The table below lists the distance to the site's neighbours and change in volume per atom of 16 point defects in crystals that contain silicon. All values were calculated with PET-OMAD-S in UPET 0.3.1.

```
crystal,crystal structure,defect,mean distance to neighbours (Å),change in volume (%)
Ti3TaSi4,Pmmm,"Zr-doped, cell of 32 atoms",2.8314,1.362
Ti2SiGe,P2/m,"Zn-doped, +1.5% biaxial strain in the (001) plane, cell of 24 atoms",2.7822,-0.453
HfTiSi2,P2_1/m,"Sb-doped, cell of 32 atoms",2.7438,2.127
Si3Ge6Sn,R3m,"Bi-doped, cell of 30 atoms",2.7211,2.707
Si3Ge4Sn,Amm2,"12.5% Bi, −2.4% biaxial strain in the (010) plane",2.6764,3.664
ScNbSi4,I4/mmm,"Mo-doped, cell of 24 atoms",2.6321,-0.927
Ba3SrSi8,R32,"Ge-doped, cell of 24 atoms",2.4875,0.592
Si4Ge2SnC3,R3m,"Sb-doped, cell of 40 atoms",2.4833,1.457
SiGe11,P3m1,3.03% Ga,2.4225,-0.095
SiGe6,C2/m,25% Ga,2.4207,0.382
ZnAu2SiO4,P-3m1,"P-doped, cell of 32 atoms",2.2168,-14.575
Si5Ge2SnC4,P3m1,25% P,2.2139,0.105
NbSiC2,P6_3mc,"Sc-doped, cell of 32 atoms",2.1539,0.721
WSiC2,P6_3mc,"Sb-doped, cell of 32 atoms",2.0903,2.593
Si2GeC,P-4m2,12.5% Al,2.0787,0.943
TaSi3C4,P3m1,"B-doped, cell of 32 atoms",1.9421,1.369
```

Looking at the change in volume per atom column, the largest value is 3.664 % for Si3Ge4Sn with 12.5% Bi and the smallest is -14.575 % for P-doped ZnAu2SiO4. Sorting the table by change in volume per atom does not bring the distance to the site's neighbours into any recognizable order.